The table below gives the calculated Young's modulus, elastic constant C12 and Poisson's ratio of 8 crystals that contain copper, obtained with PBEsol in VASP.

```
crystal            Young's modulus (GPa)  C12 (GPa)  Poisson's ratio
LaCuSb2 (P4/nmm)                      91      48.36           0.2962
Cu2CN2 (I4/mmm)                       73      76.69           0.3973
KCu3O2 (R-3m)                         19      88.73           0.4470
Al2CuIr (P-6m2)                      193      94.00           0.3008
LiCu2Si (Heusler)                    158      99.93           0.2771
CuAgPdGe (F-43m)                      57     139.29           0.4322
NbCu (P4/mmm)                        158     142.32           0.3554
CuRh3 (P-6m2)                        277     174.41           0.3181
```

Crystals with a higher Young's modulus tend to have a lower Poisson's ratio. The tendency does not hold for CuRh3 against LiCu2Si: the Young's modulus is higher for CuRh3 (277 GPa against 158 GPa), whereas its Poisson's ratio is higher (0.3181 against 0.2771).